# Table of work function and density of states near the Fermi level for films that contain nitrogen

For 11 films that contain nitrogen, we calculated the work function and density of states near the Fermi level with LDA, using SIESTA, and collect the results in the following table. All structures were taken from an earlier relaxation with PBEsol.

| crystal | crystal structure | film | work function (eV) | DOS within 0.2 eV of the Fermi level (states/eV per atom) |
|---|---|---|---|---|
| HfVN2(11-20) | P-6m2 | 7.1 Å | 2.83 | 0.611 |
| WMoN2(10-10) | P-3m1 | 7.3 Å | 4.72 | 0.400 |
| HfMoCN(11-20) | P3m1 | 5.9 Å | 3.82 | 0.603 |
| Nb2N3(10-10) | P-3m1 | 7.8 Å | 3.54 | 0.255 |
| Sr2N(11-20) | R-3m | 9.5 Å | 1.04 | 0.332 |
| TiCrN2(110) | P4/mmm | 8.3 Å | 3.60 | 0.557 |
| Ta2CN(11-20) | P3m1 | 6.5 Å | 4.11 | 0.443 |
| HfTiN2(010) | C2/m | 9.3 Å | 3.00 | 0.361 |
| Ti4NbN5(001) | Immm | 22.6 Å | 3.12 | 0.418 |
| Ti3CN2(10-10) | P-3m1 | 10.4 Å | 3.80 | 0.384 |
| Zr2Hf2C3N(11-20) | R-3m | 4.9 Å | 3.33 | 0.477 |

The work function is largest for WMoN2(10-10) (4.72 eV) and smallest for Sr2N(11-20) (1.04 eV). The density of states near the Fermi level does not follow the work function in any obvious way here. Nb2N3(10-10) and TiCrN2(110) have nearly the same work function (3.54 eV and 3.60 eV), but their density of states near the Fermi level differs clearly: 0.255 states/eV per atom for Nb2N3(10-10) and 0.557 states/eV per atom for TiCrN2(110).